Calculated band gap on the k-point mesh and maximum atomic spin moment of crystals that contain aluminium

Values of band gap on the k-point mesh and maximum atomic spin moment are given for 11 crystals that contain aluminium. They were obtained from r2SCAN calculations run in VASP. The atomic positions and cell shapes come from an earlier relaxation with PBE+U. A gap below 0.1 eV counts as zero. Mean atomic mass: computed from the formula, independent of the calculations.

```
crystal,gap on the k-point mesh (eV),max. spin moment of an atom (μB),mean atomic mass (u)
V3AlPb4O13 (R3m),1.26,0.00,58
VAlPbO4 (Cmce),0.74,1.84,50
Ba2CrAlO5 (Imma),1.86,2.85,48
Ba3V2AlO9 (Cm),0.53,0.94,46
Al2Fe2Sb2O9 (Pbam),1.20,4.14,37
Ca2AlCoO5 (Ima2),0.55,2.88,27
AlCo2F9 (C2),1.03,3.21,26
CaV2Al2O7 (C2/c),1.47,1.80,26
NaAlFeF6 (Imma),1.39,3.72,24
Al2FeF9 (P-3m1),3.15,4.34,23
Li2AlFeO4 (Pc),2.61,4.04,20
```

Crystals with a higher mean atomic mass tend to have a smaller maximum atomic spin moment. The trend does not hold for Al2Fe2Sb2O9 relative to AlCo2F9: mean atomic mass 37 u against 26 u, maximum atomic spin moment 4.14 μB against 3.21 μB. The crystal with the higher mean atomic mass thus has the larger maximum atomic spin moment. Another exception concerns VAlPbO4 and Ba3V2AlO9. Although VAlPbO4 has a higher mean atomic mass than Ba3V2AlO9 (50 u against 46 u), its maximum atomic spin moment is larger: 1.84 μB against 0.94 μB. The 4 crystals that contain vanadium have a mean maximum atomic spin moment of 1.15 μB, the remaining ones 3.60 μB.